Computed electron affinity, minimum direct gap and ionisation energy of films with (100) faces

I computed electron affinity, minimum direct gap and ionisation energy for 11 films with (100) faces with PBE+D3(BJ), using GPAW 26.7.0. The results are in the table. The structures were relaxed beforehand with PBE.

```json
[
  {"crystal": "BaCdSbF(100)", "crystal structure": "P4/nmm", "film": "9.3 Å", "electron affinity (eV)": 2.38, "minimum direct gap (eV)": 0.834, "ionisation energy (eV)": 3.2},
  {"crystal": "Al2O3(100)", "crystal structure": "C2/m", "film": "11.6 Å", "electron affinity (eV)": 2.60, "minimum direct gap (eV)": 4.447, "ionisation energy (eV)": 6.9},
  {"crystal": "MgZn2SeS2(100)", "crystal structure": "I-4m2", "film": "4.0 Å", "electron affinity (eV)": 3.08, "minimum direct gap (eV)": 2.866, "ionisation energy (eV)": 5.9},
  {"crystal": "Al3AsN2(100)", "crystal structure": "Imm2", "film": "6.6 Å", "electron affinity (eV)": 3.40, "minimum direct gap (eV)": 2.015, "ionisation energy (eV)": 5.2},
  {"crystal": "Ga2AsP(100)", "crystal structure": "Pmn2_1", "film": "7.9 Å", "electron affinity (eV)": 3.65, "minimum direct gap (eV)": 1.845, "ionisation energy (eV)": 5.3},
  {"crystal": "LiBeP(100)", "crystal structure": "P4/nmm", "film": "5.4 Å", "electron affinity (eV)": 3.70, "minimum direct gap (eV)": 0.917, "ionisation energy (eV)": 4.5},
  {"crystal": "In3Sb2P(100)", "crystal structure": "I-4m2", "film": "4.5 Å", "electron affinity (eV)": 3.81, "minimum direct gap (eV)": 0.789, "ionisation energy (eV)": 4.6},
  {"crystal": "NaBiS2(100)", "crystal structure": "Fdd2", "film": "10.2 Å", "electron affinity (eV)": 3.89, "minimum direct gap (eV)": 1.074, "ionisation energy (eV)": 4.9},
  {"crystal": "Ga3In2P5(100)", "crystal structure": "Imm2", "film": "8.0 Å", "electron affinity (eV)": 3.91, "minimum direct gap (eV)": 1.446, "ionisation energy (eV)": 5.4},
  {"crystal": "InCuSe2(100)", "crystal structure": "Pmn2_1", "film": "8.3 Å", "electron affinity (eV)": 4.51, "minimum direct gap (eV)": 0.413, "ionisation energy (eV)": 4.9},
  {"crystal": "GaIn2P3(100)", "crystal structure": "I-4m2", "film": "6.1 Å", "electron affinity (eV)": 4.66, "minimum direct gap (eV)": 0.945, "ionisation energy (eV)": 5.2}
]
```

Where the ionisation energy is higher, the minimum direct gap is mostly larger as well. Compare InCuSe2(100) and LiBeP(100). The ionisation energy of InCuSe2(100) is higher (4.9 eV against 4.5 eV), but its minimum direct gap, 0.413 eV, is smaller than that of LiBeP(100), 0.917 eV. I split the table: 4 crystals contain indium, with a mean minimum direct gap of 0.898 eV. The rest have a mean of 2.000 eV. The minimum direct gap ranges from 0.413 eV for InCuSe2(100) to 4.447 eV for Al2O3(100).